The volume per atom, density and formation energy given below for 9 crystals that contain nitrogen were obtained from PET-MAD-S 1.6 calculations performed with UPET.

```
crystal            volume per atom (Å³)  density (g/cm³)  formation energy (eV/atom)
ZrMo2N3 (Cmc2_1)                  10.90              8.3                       -0.89
ZrHf2C2N (P3m1)                   12.41             10.8                       -1.45
Al3In2As4N (R3m)                  22.28              4.7                       -0.37
GaIn3Sb3N (Amm2)                  27.77              5.9                       -0.03
AlIn4As2N3 (R3m)                  18.73              6.0                       -0.14
NbWCN (Pmn2_1)                    10.75             11.7                       -0.64
Sc2Ga2InN5 (R-3m)                 10.76              6.4                       -0.93
Zr2TiN3 (P2_1/m)                  11.32              6.7                       -1.94
ZrHf2CN (R3m)                     14.73             10.7                       -1.21
```

The values of volume per atom span the interval between 10.75 Å³, for NbWCN, and 27.77 Å³, for GaIn3Sb3N. Crystals with a higher density generally have a smaller volume per atom, although the trend is not without exceptions. A comparison of ZrHf2C2N and Sc2Ga2InN5 runs against this tendency. ZrHf2C2N has the higher density of the two (10.8 g/cm³ against 6.4 g/cm³), while its volume per atom (12.41 Å³) is larger than that of Sc2Ga2InN5 (10.76 Å³). Because density equals the mean atomic mass divided by the volume per atom, the heavier atoms of ZrHf2C2N (81.04 u, compared with 41.42 u for Sc2Ga2InN5) make it the denser of the two, even though its volume per atom is larger. GaIn3Sb3N and AlIn4As2N3 have almost the same density (5.9 g/cm³ and 6.0 g/cm³) but clearly different values of volume per atom (27.77 Å³ and 18.73 Å³).